The 9 crystals of space group R-3m that contain oxygen in the table come with their band gap and effective electron mass. These are PBE results from CP2K. The geometries come from an earlier relaxation with PBEsol.

| crystal | band gap (eV) | electron mass (mₑ) |
|---|---|---|
| Zr4HfO10 | 3.530 | 0.855 |
| AlInCu2O4 | 0.598 | 0.539 |
| LaTaS2O2 | 0.449 | 0.384 |
| LiRhO2 | 1.432 | 1.104 |
| MgO | 4.047 | 0.390 |
| MgZnO2 | 2.591 | 0.269 |
| SrCa3O4 | 3.465 | 0.538 |
| LiCoO2 | 1.139 | 1.573 |
| KRhO2 | 1.355 | 1.026 |

MgO has the largest band gap here (4.047 eV). LaTaS2O2 has the smallest (0.449 eV). The table shows no clear link between band gap and effective electron mass.